For this part of the work we calculated the band gaps of 8 crystals of space group I-4m2, using G0W0@PBEsol as implemented in VASP 6.6.1, and the results are collected in the table below. We took the crystal structures as relaxed earlier with PBEsol. The mean atomic mass depends only on the formula, so it is not an outcome of the calculations.

```
crystal,band gap (eV),mean atomic mass (u)
AlGa2Sb3,1.04,88.62
Al2InAs3,1.81,65.59
Ga3SbP2,1.14,65.48
LaTaO4,3.83,63.98
Al3Sb2P,1.45,59.24
YTaO4,4.18,55.64
TaNbB2O8,4.58,35.29
Al2GaN3,4.59,27.62
```

The band gap ranges from 1.04 eV for AlGa2Sb3 up to 4.59 eV for Al2GaN3. The table suggests that a higher mean atomic mass goes, more often than not, with a smaller band gap. The comparison between Al2InAs3 and Ga3SbP2 runs the other way. Although the mean atomic mass of Al2InAs3 is higher, at 65.59 u against 65.48 u, its band gap is larger, at 1.81 eV against 1.14 eV. If we group together the 3 crystals that contain antimony, their mean band gap comes to 1.21 eV, while the other crystals average 3.80 eV.